# Computed maximum shift of a host atom, defect formation energy and density of states near the Fermi level across point defects in crystals that contain zinc

Listed are 10 point defects in crystals that contain zinc together with their maximum shift of a host atom, defect formation energy and density of states near the Fermi level. The numbers come from calculations with PBEsol, run in the unnamed plane-wave code.

| crystal | crystal structure | defect | max. shift of a host atom (Å) | defect formation energy (eV) | DOS within 0.4 eV of the Fermi level (states/eV per atom) |
|---|---|---|---|---|---|
| BaZnSnSb2 | Cmc2_1 | Sn-on-Zn antisite, cell of 30 atoms | 0.34 | 0.6 | 0.30 |
| Zn3Al2Pt3 | Pm | Pt-on-Al antisite (13-fold site), cell of 32 atoms | 0.28 | 0.8 | 0.32 |
| Sr3Zn4Sb4 | Immm | Sb-on-Zn antisite, cell of 33 atoms | 0.98 | 0.0 | 0.33 |
| ZnAgPt2 | Pmmm | H interstitial, +1% biaxial strain in the (100) plane, cell of 33 atoms | 0.07 | −0.1 | 0.34 |
| LaYZn5Pd5 | P3m1 | Pd vacancy (next to 6 Pd and 2 Zn), cell of 35 atoms | 0.25 | 1.8 | 0.44 |
| La2MgZn3Al4 | P-4m2 | Al vacancy (site 3 of 3), cell of 29 atoms | 0.59 | 0.9 | 0.44 |
| Zn2Ni2SbAs | P4mm | Sb vacancy, cell of 23 atoms | 0.10 | 1.7 | 0.47 |
| ThZn4 | I4/mmm | C interstitial, −1.5% biaxial strain in the (001) plane, cell of 26 atoms | 0.23 | 1.5 | 0.48 |
| ZrZn3Ni2 | P6/mmm | Zr vacancy, cell of 35 atoms | 0.09 | 4.4 | 0.63 |
| Ti2ZnSn | Pmmm | Zn vacancy, cell of 31 atoms | 0.06 | 2.1 | 0.83 |

- The largest maximum shift of a host atom in the table belongs to the Sb-on-Zn antisite in Sr3Zn4Sb4, at 0.98 Å. At the other end, the Zn vacancy in Ti2ZnSn has the smallest maximum shift of a host atom, at 0.06 Å.
- By and large, the maximum shift of a host atom and the density of states near the Fermi level move in opposite directions here: where the maximum shift of a host atom is larger, the density of states near the Fermi level is usually lower.
- The trend does not hold for the C interstitial in ThZn4 compared with the H interstitial in ZnAgPt2. Although the C interstitial in ThZn4 has the larger maximum shift of a host atom, 0.23 Å against 0.07 Å, its density of states near the Fermi level of 0.48 states/eV per atom is higher than the 0.34 states/eV per atom of the H interstitial in ZnAgPt2.
- The Sb-on-Zn antisite in Sr3Zn4Sb4 is another exception. Its maximum shift of a host atom is larger than that of the Sn-on-Zn antisite in BaZnSnSb2 (0.98 Å against 0.34 Å), yet its density of states near the Fermi level, at 0.33 states/eV per atom, is higher than the 0.30 states/eV per atom of the Sn-on-Zn antisite in BaZnSnSb2.
- For the 3 entries that contain antimony, the maximum shift of a host atom averages 0.47 Å. For all other entries the average is 0.22 Å.